Crystals that contain magnesium, calculated formation energy and band gap

Listed: 11 crystals that contain magnesium, with their formation energy and band gap from LDA calculations in SIESTA 5.4.2.

| crystal | formation energy (eV/atom) | band gap (eV) |
|---|---|---|
| Mg2CdPbF8 (I4/mmm) | −3.1069 | 3.8 |
| MgAu (CsCl type) | −0.6646 | 0.0 |
| Mg3TeSeS (Imm2) | −1.1805 | 2.0 |
| MgRuAs2 (R3m) | 0.1895 | 0.0 |
| MgSb2 (Amm2) | −0.0631 | 0.0 |
| MgSiO3 (C2/c) | −3.1685 | 4.7 |
| MgMnTeSe (Pmm2) | −0.4022 | 0.4 |
| Mg2GaAuS4 (I-42m) | −0.9931 | 1.6 |
| Mg4AsBr4Cl (P-6) | −1.5599 | 2.0 |
| MgSnO3 (R32) | −2.3892 | 2.2 |
| MgZnSi2O6 (R3) | −2.9884 | 5.0 |

Range of the formation energy: from −3.1685 eV/atom for MgSiO3 to 0.1895 eV/atom for MgRuAs2. In most cases, the crystal with the larger band gap has the lower formation energy.

This does not hold for MgMnTeSe and MgAu. The band gap of MgMnTeSe, 0.4 eV, exceeds the 0.0 eV of MgAu, but the formation energy of MgMnTeSe is higher: −0.4022 eV/atom against −0.6646 eV/atom. Average formation energy of the 3 crystals that contain oxygen: −2.8487 eV/atom. Of the others: −0.9726 eV/atom.